# Crystals that contain lutetium: calculated net spin moment per atom, formation energy, density and volume per atom

The table below lists the net spin moment per atom, formation energy, density and volume per atom of 7 crystals that contain lutetium, calculated with PBEsol in VASP 6.6.1.

```
crystal            net moment per atom (μB)  formation energy (eV/atom)  density (g/cm³)  volume per atom (Å³)
LuCo3Ag2 (P6/mmm)                     0.683                      0.1030             10.3                  15.2
LuVIn (Fmm2)                          0.000                      0.0148              9.1                  20.7
LuCo5 (P6/mmm)                        1.154                     -0.1041             10.1                  12.8
LuYFe4 (F-43m)                        0.955                     -0.1264              9.2                  14.7
LuMn2Sb2 (P-3m1)                      0.000                     -0.1570              7.9                  22.1
CaLu2FeO6 (R-3)                       0.200                     -2.8144              7.5                  11.9
CeLuO3 (P3m1)                         0.200                     -3.5041              8.9                  13.6
```

In general, a higher formation energy is accompanied by a higher density. Not all crystals follow this pattern. The formation energy is higher for LuVIn (0.0148 eV/atom) than for LuCo5 (-0.1041 eV/atom), whereas the density of LuVIn (9.1 g/cm³) is lower than that of LuCo5 (10.1 g/cm³). Among the crystals considered, LuCo3Ag2 has the highest density (10.3 g/cm³) and CaLu2FeO6 the lowest (7.5 g/cm³).